### A table of band gap, ionisation energy, surface energy and electron affinity for films that contain hydrogen

What we had here were 15 films that contain hydrogen, and for each of them we calculated the band gap, ionisation energy, surface energy and electron affinity with r2SCAN, using VASP.

| crystal | crystal structure | film | band gap (eV) | ionisation energy (eV) | surface energy (J/m²) | electron affinity (eV) |
|---|---|---|---|---|---|---|
| SrAlSnH(11-20) | P3m1 | 4.5 Å | 0.5 | 3.85 | 0.78 | 3.334 |
| SrGaSiH(11-20) | P3m1 | 8.4 Å | 0.7 | 4.01 | 0.90 | 3.300 |
| YH2Cl(11-20) | P6/mmm | 11.4 Å | 1.7 | 5.01 | 0.56 | 3.289 |
| InHO2(100) | Pmn2_1 | 6.7 Å | 2.2 | 6.91 | 1.30 | 4.706 |
| NaLiSiH6(110) | F-43m | 5.0 Å | 2.8 | 5.19 | 0.42 | 2.390 |
| LiH(001) | rock salt | 10.1 Å | 2.9 | 4.30 | 0.38 | 1.436 |
| LaHS(100) | P4/nmm | 4.1 Å | 2.9 | 5.59 | 0.82 | 2.697 |
| Cs2PtH3F3(110) | Fmm2 | 12.4 Å | 2.9 | 5.74 | 0.17 | 2.842 |
| Ca3H2I4(100) | I4/mmm | 13.4 Å | 3.0 | 6.37 | 0.17 | 3.361 |
| NaH(110) | rock salt | 6.8 Å | 3.5 | 4.42 | 0.53 | 0.959 |
| SrH2(001) | Pnma | 14.4 Å | 3.6 | 4.56 | 0.61 | 1.000 |
| Na2PtH6(110) | Fm-3m | 10.2 Å | 4.1 | 6.51 | 0.31 | 2.411 |
| Li2HCl(11-20) | R-3m | 15.0 Å | 4.3 | 5.75 | 0.30 | 1.423 |
| SrHBr(100) | P4/nmm | 12.5 Å | 4.3 | 5.45 | 0.50 | 1.122 |
| H4NF(10-10) | P6_3mc | 7.5 Å | 6.4 | 7.07 | 0.20 | 0.640 |

As a tendency rather than a strict rule, the crystals with the larger electron affinities had the smaller band gaps. One exception was Ca3H2I4(100) against NaLiSiH6(110). Ca3H2I4(100) had the larger electron affinity (3.361 eV against 2.390 eV), yet its band gap was larger, 3.0 eV against 2.8 eV. With almost equal electron affinities (3.334 eV for SrAlSnH(11-20), 3.361 eV for Ca3H2I4(100)), the two still differed clearly in band gap, 0.5 eV against 3.0 eV. Looking down the electron affinity column, InHO2(100) came out on top with 4.706 eV, while H4NF(10-10) was at the other end with 0.640 eV.